**Crystals of three elements, with longitudinal speed of sound and density**

For each of 16 crystals of three elements, longitudinal speed of sound and density are given. These were obtained with PBEsol, run in the unnamed plane-wave code.

```
crystal,structure,longitudinal speed of sound (km/s),density (g/cm³)
NbMo2N3,P6_322,8.5,8.998
BaSO4,Cmcm,4.3,3.865
ZnCd2O3,Cmc2_1,4.8,6.472
MgCd2O3,P3m1,4.9,5.588
Ti3NbSi4,Pmm2,7.5,4.878
Ba3InO,Pm-3m,3.2,5.670
Li2NbF6,P-31m,5.3,3.773
Si3Sn3N8,Imm2,8.0,6.119
NbNi2Si2,I4/mmm,6.8,6.988
Ti3MoGe2,P-3m1,5.6,7.097
MgZn2O3,P3m1,6.4,4.756
Zn2CdO3,Cmc2_1,5.3,6.184
In2BiAs,P-4m2,3.2,6.498
ZnCdO2,Cm,5.0,6.337
CdBiO3,R3,4.3,8.550
Ga3AsN2,I-4m2,5.9,5.943
```

Knowing the longitudinal speed of sound of a crystal here says little about its density. Of all entries, NbMo2N3 has the highest density (8.998 g/cm³) and Li2NbF6 the lowest (3.773 g/cm³).